### Calculated formation energy, density and mean nearest-neighbour distance of crystals that contain gallium

We consider 9 crystals that contain gallium. Their formation energy, density and mean nearest-neighbour distance were calculated at the PBEsol level with VASP and are listed in the table. Unlike the other columns, the mean atomic mass is fixed by the formula and was not calculated.

```
crystal,structure,formation energy (eV/atom),mean atomic mass (u),density (g/cm³),mean nearest-neighbour distance (Å)
GaIn2TlSb4,Pm,-0.0147,123.8,6.1,2.7459
ZnGa6SiN8,Pm,-0.6577,39.0,5.8,1.8837
GaAgSO,R3m,-0.6406,56.4,6.6,2.3023
Al2GaIn5Sb5P3,Pm,-0.1083,87.5,5.0,2.5661
LiGaS2,Pna2_1,-1.0407,35.2,3.0,2.3035
GaBiO3,Cm,-1.6270,65.3,8.4,1.9623
AlGa5Sb3As3,R3,-0.1720,80.5,5.2,2.5101
GaInN2,Pmc2_1,-0.2990,53.1,6.6,1.9983
YGaIn2O6,R3,-2.2042,48.4,6.6,2.0586
```

- The mean nearest-neighbour distance ranges from 1.8837 Å for ZnGa6SiN8 to 2.7459 Å for GaIn2TlSb4.
- A higher formation energy is mostly accompanied by a larger mean nearest-neighbour distance in this set, though not in every case.
- Compared with YGaIn2O6, ZnGa6SiN8 has a higher formation energy (−0.6577 eV/atom versus −2.2042 eV/atom) but a mean nearest-neighbour distance that is smaller (1.8837 Å versus 2.0586 Å), contrary to the general tendency.